### Films with (001) faces and their calculated surface energy, ionisation energy and mean nearest-neighbour distance

Calculated values of the surface energy, ionisation energy and mean nearest-neighbour distance are reported for 11 films with (001) faces. All calculations were performed with VASP at the PBE level.

| crystal | crystal structure | film | surface energy (J/m²) | ionisation energy (eV) | mean nearest-neighbour distance (Å) |
|---|---|---|---|---|---|
| MgTa2O6(001) | P4_2/mnm | 4.6 Å | 2.517 | 7.507 | 1.8810 |
| SiO2(001) | P4_12_12 | 8.9 Å | 1.907 | 8.096 | 1.5961 |
| ScAlO3(001) | Pnma | 9.9 Å | 1.600 | 6.327 | 1.9302 |
| HfO2(001) | P2_1/c | 5.2 Å | 1.159 | 7.084 | 1.9838 |
| ZrTiO4(001) | P2/c | 10.3 Å | 0.949 | 6.179 | 1.9402 |
| TiO2(001) | Pnma | 18.1 Å | 0.722 | 6.585 | 1.8516 |
| MgZnO2(001) | I4_1/amd | 8.6 Å | 0.711 | 4.577 | 2.1221 |
| Pb3Se2S(001) | Immm | 19.6 Å | 0.349 | 4.508 | 2.9638 |
| Na2InCuP2(001) | P-4m2 | 21.3 Å | 0.238 | 2.216 | 2.7363 |
| PbS(001) | rock salt | 6.0 Å | 0.103 | 4.492 | 2.6917 |
| Ag2Te(001) | P2_1/c | 7.7 Å | 0.064 | 4.406 | 2.7547 |

The largest mean nearest-neighbour distance is found for Pb3Se2S(001) (2.9638 Å), the smallest for SiO2(001) (1.5961 Å). As a general tendency, crystals whose ionisation energy is higher have a smaller mean nearest-neighbour distance. This tendency is not followed by HfO2(001) and ScAlO3(001). Although the ionisation energy of HfO2(001) is higher (7.084 eV against 6.327 eV), its mean nearest-neighbour distance of 1.9838 Å is larger than the 1.9302 Å of ScAlO3(001).